Below are 7 single layers. For each, electron affinity and band gap were calculated with PBE, using PySCF 2.15.1.

```
crystal  electron affinity (eV)  band gap (eV)
Hf3SeS5                    5.16          1.242
HfSe2                      5.01          0.696
PtS2                       4.36          1.827
MoS2                       4.29          1.648
Pt2TeS3                    4.21          1.429
InTe                       4.06          1.373
Sn2SeS                     3.49          1.054
```

PtS2 has the largest band gap in the table, 1.827 eV. The smallest band gap belongs to HfSe2, with 0.696 eV. The electron affinity varies without clear relation to the band gap.